Listed here are the band gap and formation energy of 6 crystals of space group C222_1, each value calculated with PBE in Quantum ESPRESSO.

```
crystal    band gap (eV)  formation energy (eV/atom)
AlPO4              5.511                      -2.617
Li2CdSiO4          2.910                      -2.151
Li2GaInO4          2.332                      -1.843
AlGa2As3           0.680                      -0.393
GaIn2P3            0.717                      -0.287
In3SbP2            0.000                      -0.170
```

In most pairs of crystals, the one with the higher formation energy has the smaller band gap. The tendency does not hold for GaIn2P3 and AlGa2As3. The formation energy of GaIn2P3 is higher (-0.287 eV/atom against -0.393 eV/atom), but its band gap (0.717 eV) is larger than that of AlGa2As3 (0.680 eV). In this table the largest band gap belongs to AlPO4, with 5.511 eV, and the smallest band gap to In3SbP2, with 0.000 eV.